# Overview of minimum direct gaps in crystals of space group Pm

For this table we calculated the minimum direct gaps of 7 crystals of space group Pm, using LDA as implemented in VASP 6.6.1. We started from structures that had been relaxed with r2SCAN+D3(BJ). The mean atomic mass column needs no calculation of its own, since the formula fixes it. Keep in mind that these results say nothing about whether each crystal can be made. Some are known only from calculations.

```json
[
  {"crystal": "HfTiO6", "minimum direct gap (eV)": 2.1, "mean atomic mass (u)": 40},
  {"crystal": "HfTiS6", "minimum direct gap (eV)": 0.5, "mean atomic mass (u)": 52},
  {"crystal": "Mo4Se7S", "minimum direct gap (eV)": 1.2, "mean atomic mass (u)": 81},
  {"crystal": "ZrHf3Se3S5", "minimum direct gap (eV)": 0.7, "mean atomic mass (u)": 85},
  {"crystal": "W4Se3S5", "minimum direct gap (eV)": 1.3, "mean atomic mass (u)": 94},
  {"crystal": "W2Mo2Se7S", "minimum direct gap (eV)": 1.2, "mean atomic mass (u)": 95},
  {"crystal": "W2Mo2Te5S3", "minimum direct gap (eV)": 0.9, "mean atomic mass (u)": 108}
]
```

In this table, minimum direct gap and mean atomic mass do not appear to be related in any clear way. If you sort by minimum direct gap, HfTiO6 comes out on top with 2.1 eV, while HfTiS6 sits at the bottom with 0.5 eV.